This exercise uses 8 films that contain silicon. Their ionisation energy, band gap and electron affinity come from calculations with PBEsol in VASP.

```
crystal            crystal structure                    film  ionisation energy (eV)  band gap (eV)  electron affinity (eV)
Si2Ge3C(010)                      Cm                   3.6 Å                     4.9          0.731                   4.212
SiSn(11-20)                     P3m1         6.4 Å, H-capped                     4.7          1.395                   3.316
ZrSi3O8(010)                    Cmmm                   9.5 Å                     6.7          2.232                   4.448
SrCaAl4Si4(11-20)                  –  8 Å, Ca at the surface                     4.0          0.451                   3.576
CaAl2Si2(11-20)                    –  8 Å, Ca at the surface                     3.9          0.340                   3.573
Si5S2O8(001)                       –   9 Å, S at the surface                     7.1          2.882                   4.175
SiGe3(10-11)                    R-3m         3.4 Å, H-capped                     5.1          2.025                   3.118
Si2Sn(100)                  I4_1/amd         4.1 Å, H-capped                     4.7          1.233                   3.478
```

The ionisation energy ranges from 3.9 eV for CaAl2Si2(11-20) to 7.1 eV for Si5S2O8(001). Crystals with a larger band gap mostly have a higher ionisation energy as well. The trend has exceptions. One is SiSn(11-20). Its band gap is 1.395 eV, above the 0.731 eV of Si2Ge3C(010). But its ionisation energy, 4.7 eV, is lower than the 4.9 eV of Si2Ge3C(010).